Computed change in volume per atom and substitution energy for a set of zinc-doped crystals that contain phosphorus

All entries in the table below, the change in volume per atom and substitution energy of 12 zinc-doped crystals that contain phosphorus, are results of calculations with r2SCAN performed in the unnamed code.

```json
[
  {"crystal": "AlGaInP3", "crystal structure": "P3m1", "defect": "Zn-doped, cell of 24 atoms", "change in volume (%)": -0.6, "substitution energy (eV)": 1.465},
  {"crystal": "Al2Ga4P5N", "crystal structure": "C2", "defect": "Zn-doped, cell of 36 atoms", "change in volume (%)": 0.0, "substitution energy (eV)": 1.776},
  {"crystal": "Al5GaAs3P3", "crystal structure": "P3m1", "defect": "Zn-doped, cell of 48 atoms", "change in volume (%)": -0.1, "substitution energy (eV)": 1.423},
  {"crystal": "In7As6P", "crystal structure": "R3", "defect": "Zn-doped, cell of 28 atoms", "change in volume (%)": -1.8, "substitution energy (eV)": 0.802},
  {"crystal": "Ga2InAs2P", "crystal structure": "P3m1", "defect": "Zn-doped, cell of 24 atoms", "change in volume (%)": -2.6, "substitution energy (eV)": 0.205},
  {"crystal": "Ga4In2Sb3P3", "crystal structure": "Pmm2", "defect": "Zn-doped, cell of 24 atoms", "change in volume (%)": -1.1, "substitution energy (eV)": 0.288},
  {"crystal": "CdSiP2", "crystal structure": "I-42d", "defect": "Zn-doped, cell of 32 atoms", "change in volume (%)": 0.8, "substitution energy (eV)": 1.854},
  {"crystal": "In6AsP5", "crystal structure": "C222", "defect": "Zn-doped, cell of 24 atoms", "change in volume (%)": -2.1, "substitution energy (eV)": 0.832},
  {"crystal": "Al3GaP2N2", "crystal structure": "P3m1", "defect": "Zn-doped, cell of 32 atoms", "change in volume (%)": -0.8, "substitution energy (eV)": 0.265},
  {"crystal": "Li2MnCoP2", "crystal structure": "P-4m2", "defect": "Zn-doped, cell of 48 atoms", "change in volume (%)": 0.6, "substitution energy (eV)": 1.047},
  {"crystal": "Al5As2P3", "crystal structure": "I-4m2", "defect": "Zn-doped, cell of 50 atoms", "change in volume (%)": -0.1, "substitution energy (eV)": 1.640},
  {"crystal": "Ga4AsP3", "crystal structure": "Amm2", "defect": "Zn-doped, cell of 32 atoms", "change in volume (%)": -0.2, "substitution energy (eV)": 0.919}
]
```

The change in volume per atom spans a range from -2.6 % for Zn-doped Ga2InAs2P to 0.8 % for Zn-doped CdSiP2. Crystals with a higher substitution energy mostly show a larger change in volume per atom too, even if a few do not follow this pattern.

The tendency breaks down for Zn-doped In6AsP5 and Zn-doped Al3GaP2N2: Zn-doped In6AsP5 has the higher substitution energy of the two (0.832 eV against 0.265 eV), yet its change in volume per atom (-2.1 %) is smaller than that of Zn-doped Al3GaP2N2 (-0.8 %). For Zn-doped Al5As2P3 and Zn-doped Li2MnCoP2, the substitution energy values are 1.640 eV and 1.047 eV, respectively, so Zn-doped Al5As2P3 has the higher substitution energy. Its change in volume per atom of -0.1 % is nevertheless smaller than the 0.6 % of Zn-doped Li2MnCoP2, which again goes against the tendency. Averaged over the 5 crystals that contain indium, the change in volume per atom is -1.6 %, compared with 0.0 % for the remaining ones.